**Computed values of effective hole mass and band gap for crystals of three elements**

For 9 crystals of three elements, the effective hole mass and band gap were calculated with r2SCAN, using GPAW 26.7.0, and the results are collected in the following table.

```
crystal          structure  hole mass (mₑ)  band gap (eV)
Sc5InN6               Cmmm            0.51           0.74
BaFe2S4               I4/m            1.82           1.25
In2CdS4               Ama2            0.61           1.46
Hf5SiN8              F-43m            0.73           1.47
CsRb3Au4             Im-3m            0.19           0.55
TlPbI3    cubic perovskite            0.13           1.58
Zr3HfS8              P-4m2            0.43           1.19
NaBiO2            I4_1/amd            0.23           1.15
WSnO5               Pmn2_1            2.64           1.16
```

For the crystals listed here, the band gap cannot be predicted from the effective hole mass in any clear way. Of the crystals listed, WSnO5 has the largest effective hole mass (2.64 mₑ), while TlPbI3 has the smallest effective hole mass (0.13 mₑ).